The following table gives density, band gap and effective hole mass for 17 crystals that contain sulfur. Each value is a calculated one. The method is PBE, and the program is CP2K 2026.2.

```
crystal	structure	density (g/cm³)	band gap (eV)	hole mass (mₑ)
Ge3SnSe2S2	Imm2	4.860	0.4	0.14
MgPb2Se2S	P-3m1	6.587	0.6	0.19
Zn3CdTe2SeS	Pmm2	5.114	0.7	0.18
Zr2HfTiS8	I-42m	4.475	0.7	0.55
Zn3Pb5SeS7	P3m1	5.434	0.7	1.57
CaPb3Se2S2	R-3m	6.576	0.7	0.19
SrSiGe2S5	Cm	3.350	0.9	0.73
Pb3SeS2	P3m1	5.769	0.9	0.59
TaNbS5	Pmn2_1	3.264	0.9	0.90
K2VAgS4	Fddd	2.766	1.3	1.31
Zn4CdS5	R3m	4.145	1.5	0.52
Cd2SeSO8	C2/m	4.388	1.8	1.79
NaAgS	I4/mmm	3.105	1.8	1.18
MgScS2I	I-4m2	3.128	1.9	1.02
K2Y2S3O	Pm	3.134	2.4	0.67
RbKLa2S4	C2/m	3.612	2.5	0.73
Li5PS4Cl2	Amm2	1.924	2.6	1.40
```

The density and the band gap tend to move in opposite directions. A higher density usually goes with a smaller band gap. RbKLa2S4 and K2VAgS4 go against this trend. RbKLa2S4 has the higher density of the two, 3.612 g/cm³ against 2.766 g/cm³. Yet its band gap is larger: 2.5 eV against 1.3 eV. Among these crystals, 4 contain lead. Their mean density is 6.091 g/cm³. For the rest it is 3.636 g/cm³. The lowest density belongs to Li5PS4Cl2 (1.924 g/cm³). The highest belongs to MgPb2Se2S (6.587 g/cm³).

Band gaps from PBE are typically below the measured values. The volumes given by PBE are usually a little too large, and the densities a little too low. These calculations do not show whether all of these crystals can be made. Some exist only on paper.